### Computed maximum zone-centre phonon frequency without LO shift and longitudinal speed of sound for crystals of four elements

Here we have 14 crystals of four elements. For each one, the maximum zone-centre phonon frequency without LO shift and longitudinal speed of sound were calculated with MACE-MPA-0 in MACE 0.3.16.

```
crystal              max. phonon at Γ, no LO shift (cm⁻¹)  longitudinal speed of sound (km/s)
YTaZnRe (F-43m)                                       185                                 4.1
Co2Ni4PdPt (Pmmm)                                     233                                 5.5
ZrSnPb2Se6 (Cm)                                       259                                 2.1
Zn5HgSe3S3 (P3m1)                                     304                                 4.2
Zr2Hf2SeS7 (Cm)                                       313                                 3.8
Zr3Ta3Mo2Si4 (Amm2)                                   322                                 5.8
AlGaInAs3 (Cm)                                        328                                 4.5
Al3CoNiRu (P4mm)                                      341                                 6.8
AlGa2In3P6 (Cm)                                       402                                 5.5
TiCo6Si3Ge3 (P3m1)                                    415                                 6.6
CsLaTa2O6 (Fm-3m)                                     694                                 5.5
Y2ScAlO6 (P-6m2)                                      812                                 7.3
Li2TaNbO6 (R-3)                                       883                                 6.8
Mg2SiGeO6 (Cc)                                        985                                 7.2
```

Now compare the maximum zone-centre phonon frequency without LO shift with the longitudinal speed of sound. Crystals whose maximum zone-centre phonon frequency without LO shift is higher mostly have a higher longitudinal speed of sound too. This is a tendency, not a strict rule. Not every pair follows this. For Zr2Hf2SeS7, the maximum zone-centre phonon frequency without LO shift is 313 cm⁻¹, above the 233 cm⁻¹ of Co2Ni4PdPt. But the longitudinal speed of sound of Zr2Hf2SeS7 is 3.8 km/s, which is lower than the 5.5 km/s of Co2Ni4PdPt. One caveat: these calculations say nothing about whether each crystal can be made. Some are only known on paper.